### The density and mean nearest-neighbour distance of selected crystals that contain tellurium, as calculated

The table below collects the density and mean nearest-neighbour distance for 11 crystals that contain tellurium. Every value comes from a PBE+D3(BJ) calculation carried out in Quantum ESPRESSO.

| crystal | density (g/cm³) | mean nearest-neighbour distance (Å) |
|---|---|---|
| Al2TeSe (R3m) | 3.957 | 2.55 |
| InTe (P6_3/mmc) | 5.710 | 2.82 |
| Sb4TeSeS2I4 (Pm) | 5.681 | 2.79 |
| Al2TeSe2 (R-3m) | 4.951 | 2.56 |
| Sb2TeSe2 (R-3m) | 6.305 | 2.88 |
| In6TeSe4S (Cm) | 6.128 | 2.68 |
| Al4TeSeS2 (P3m1) | 3.240 | 2.44 |
| BiAsTeSe2 (R3m) | 7.112 | 2.81 |
| Ga2TeSe (P-3m1) | 5.297 | 2.51 |
| CdPTe3 (C2/m) | 5.841 | 2.53 |
| Bi8Te9 (R-3m) | 8.216 | 3.10 |

Among the crystals listed, the largest mean nearest-neighbour distance belongs to Bi8Te9 (3.10 Å) and the smallest mean nearest-neighbour distance to Al4TeSeS2 (2.44 Å). In general, the density follows the mean nearest-neighbour distance: where the mean nearest-neighbour distance is larger, the density is usually higher too. An example that runs the other way is Al2TeSe, whose mean nearest-neighbour distance of 2.55 Å is larger than the 2.51 Å of Ga2TeSe, while its density, 3.957 g/cm³, is lower than the 5.297 g/cm³ found for Ga2TeSe.